**Minimum direct gaps in crystals of space group P-3m1**

For 11 crystals of space group P-3m1, the table gives the minimum direct gaps as calculated with PBE in CP2K. The calculations start from crystal structures that PBE+D3(BJ) has already relaxed. We obtain the mean atomic mass from the formula alone, not from the calculations.

| crystal | mean atomic mass (u) | minimum direct gap (eV) |
|---|---|---|
| ZrMo2O8 | 37 | 3.24 |
| ZrSb2H2O6 | 39 | 3.22 |
| HfSb2H2O6 | 47 | 3.04 |
| ZrTiO4 | 34 | 2.40 |
| TiSb2H2O6 | 35 | 2.34 |
| ZrSnS4 | 56 | 1.48 |
| Hf5Se8S2 | 106 | 1.25 |
| ZrHfSe4 | 98 | 1.03 |
| Hf3SnSe8 | 107 | 1.00 |
| ZrSn4Se10 | 90 | 0.78 |
| Hf3TiS8 | 70 | 0.53 |

The minimum direct gap is largest for ZrMo2O8 and smallest for Hf3TiS8: 3.24 eV against 0.53 eV. On the whole, the crystals with the larger minimum direct gap have the lower mean atomic mass.

Hf5Se8S2 and Hf3TiS8 break the tendency. The minimum direct gap is larger for Hf5Se8S2 (1.25 eV, against 0.53 eV), while the mean atomic mass is higher for Hf5Se8S2 (106 u, against 70 u). In the series TiSb2H2O6 2.34 eV, ZrSb2H2O6 3.22 eV, HfSb2H2O6 3.04 eV, one element moves down a group, but the minimum direct gap neither rises nor falls all the way. If we take the 5 crystals that contain oxygen, their minimum direct gap averages 2.85 eV. The rest average 1.01 eV.